Below are minimum direct gaps for 10 crystals that contain sulfur. The values come from PW91 calculations run in PySCF. The structures used here were not relaxed with the same method. They had been relaxed with PBE first. The mean atomic mass is listed for reference. It was not computed. It is fixed by the formula.

| crystal | minimum direct gap (eV) | mean atomic mass (u) |
|---|---|---|
| LaCuSO (P-6m2) | 0.23 | 62.6 |
| Pb4SeS3 (R-3m) | 0.36 | 125.5 |
| CdS (wurtzite) | 1.05 | 72.2 |
| Pb6Te3Se2S (C2/m) | 0.64 | 151.3 |
| Cd4TeSe2S (Pm) | 0.18 | 95.9 |
| K2Hg3Ge2S8 (C2) | 2.00 | 72.1 |
| Ge6Te3Se2S (C2/m) | 0.32 | 84.0 |
| HgS (P3_221) | 1.82 | 116.3 |
| Cd3TeSeS (Imm2) | 0.41 | 96.0 |
| GeSeS (Cc) | 2.00 | 61.2 |

The mean atomic mass of CdS is 72.2 u. That of K2Hg3Ge2S8 is 72.1 u, almost the same. The minimum direct gap values are 1.05 eV and 2.00 eV. These differ clearly. In this table, knowing the mean atomic mass of a crystal tells you little about its minimum direct gap. The two are not clearly linked. Look at the 4 crystals that contain tellurium. On average their minimum direct gap is 0.39 eV. For all the others it is 1.24 eV.